### Band gap and effective electron mass in crystals of three elements

The band gap and effective electron mass shown here were calculated for 8 crystals of three elements with GPAW at the PBE level. The crystal structures had been relaxed with r2SCAN before these calculations.

| crystal | band gap (eV) | electron mass (mₑ) |
|---|---|---|
| Cd4H5F3 (P-43m) | 0.8 | 0.32 |
| Pb6SeS5 (P-6m2) | 1.3 | 0.29 |
| HfSi2C3 (P3m1) | 0.6 | 0.78 |
| Cd6SeS5 (P3m1) | 0.8 | 0.11 |
| Y3CCl5 (P-62m) | 1.1 | 0.45 |
| Si3CO8 (Fmm2) | 5.5 | 0.63 |
| CsCu2I3 (Cmcm) | 2.1 | 0.27 |
| Ta2Pb3O8 (C2) | 3.1 | 0.81 |

The largest band gap belongs to Si3CO8 with 5.5 eV, the smallest band gap to HfSi2C3 with 0.6 eV. Band gap and effective electron mass do not appear to be linked in any clear way here.